For 6 crystals with the zinc-blende structure that contain germanium, we calculated the lattice parameter a, maximum zone-centre phonon frequency without LO shift and density with PET-MAD-S 1.6 as implemented in UPET. The mean atomic mass in the table is not a result of the calculations. It follows directly from the chemical formula.

```
crystal,a (Å),"max. phonon at Γ, no LO shift (cm⁻¹)",density (g/cm³),mean atomic mass (u)
SiGe,5.5537,411.23,3.91,50
PtGe,5.5666,227.98,10.31,134
TiGe,5.8095,254.34,4.08,60
TaGe,5.8124,235.80,8.58,127
GeSn,6.1501,226.65,5.46,96
GePb,6.3681,188.79,7.20,140
```

- Of all crystals listed, GePb has the largest lattice parameter a (6.3681 Å), while SiGe has the smallest lattice parameter a (5.5537 Å).
- There is a tendency for the maximum zone-centre phonon frequency without LO shift to be lower where the lattice parameter a is larger.
- TiGe and PtGe run against this tendency. TiGe has the larger lattice parameter a of the two (5.8095 Å against 5.5666 Å), yet its maximum zone-centre phonon frequency without LO shift is higher (254.34 cm⁻¹ against 227.98 cm⁻¹).
- With lattice parameter a values of 5.5537 Å and 5.5666 Å, SiGe and PtGe are close in lattice parameter a. Their maximum zone-centre phonon frequency without LO shift values, 411.23 cm⁻¹ and 227.98 cm⁻¹, are clearly apart.